**Films with (110) faces that contain oxygen: mean nearest-neighbour distance, surface energy and band gap**

Using Quantum ESPRESSO at the PBEsol level, we have calculated the mean nearest-neighbour distance, surface energy and band gap of 9 films with (110) faces that contain oxygen, and the table below sets them side by side.

| crystal | crystal structure | film | mean nearest-neighbour distance (Å) | surface energy (J/m²) | band gap (eV) |
|---|---|---|---|---|---|
| HfTiO4(110) | Pmc2_1 | 3.6 Å | 1.8682 | 0.5 | 3.9 |
| ZrTiO4(110) | C2/m | 10.9 Å | 1.8986 | 0.7 | 3.2 |
| TiO2(110) | P4_2/mnm | 16.2 Å | 1.8892 | 0.7 | 1.7 |
| Mg2ZnCdO4(110) | P4mm | 6.6 Å | 2.1005 | 0.7 | 1.3 |
| SnO2(110) | rutile | 13.5 Å | 2.0317 | 1.1 | 0.8 |
| TaRhO4(110) | I4_1md | 9.5 Å | 1.9199 | 1.5 | 0.4 |
| LaO(110) | rock salt | 3.6 Å | 2.2386 | 1.4 | 0.0 |
| NbVO4(110) | I4_1md | 7.0 Å | 1.8808 | 1.0 | 0.0 |
| Zr2CO(110) | P4/mmm | 4.6 Å | 2.2378 | 1.6 | 0.0 |

For the 3 crystals that contain titanium, the mean band gap is 2.9 eV, and for all the others it is 0.4 eV. The table suggests that the band gap generally runs against the surface energy: crystals whose surface energy is higher mostly have a band gap that is smaller. Looking closely, TaRhO4(110) and NbVO4(110) do not fit the pattern. The surface energy is 1.5 J/m² for TaRhO4(110) and 1.0 J/m² for NbVO4(110), while the band gap is 0.4 eV for TaRhO4(110) and 0.0 eV for NbVO4(110), so the band gap of TaRhO4(110) is larger.